## Table of band gaps for crystals of three elements

What follows is a table of band gaps for 11 crystals of three elements, computed with GPAW 26.7.0 at the PBEsol level. The geometries come from an earlier relaxation with rev-vdW-DF2 and were kept as they were for the present calculations. Unlike the other columns, the mean atomic mass is not calculated in these runs. It is derived from the formula alone. Measured band gaps are usually larger than those calculated with PBEsol.

\begin{tabular}{lrr}
\hline
crystal & band gap (eV) & mean atomic mass (u) \\
\hline
HfPtTe4 (P2/m) & 0.000 & 147 \\
SnPbO2 (Pma2) & 1.422 & 89 \\
SnPbO2 (P2\_1/m) & 0.472 & 89 \\
BaSnO2 (Pma2) & 1.646 & 72 \\
Li2Co3F8 (R-3m) & 0.000 & 26 \\
WMoSe4 (P-3m1) & 0.824 & 99 \\
ReSnSe4 (P2/m) & 0.000 & 103 \\
NbWS4 (P-6m2) & 0.000 & 67 \\
Pb2SeS (P4/nmm) & 0.211 & 131 \\
Pb4Se3S (Pmm2) & 0.619 & 137 \\
Si3GeC4 (Pmm2) & 0.000 & 26 \\
\hline
\end{tabular}

Splitting the table into the 3 crystals that contain oxygen and all others gives mean band gaps of 1.180 eV and 0.207 eV, respectively. No clear trend connects the mean atomic mass with the band gap here.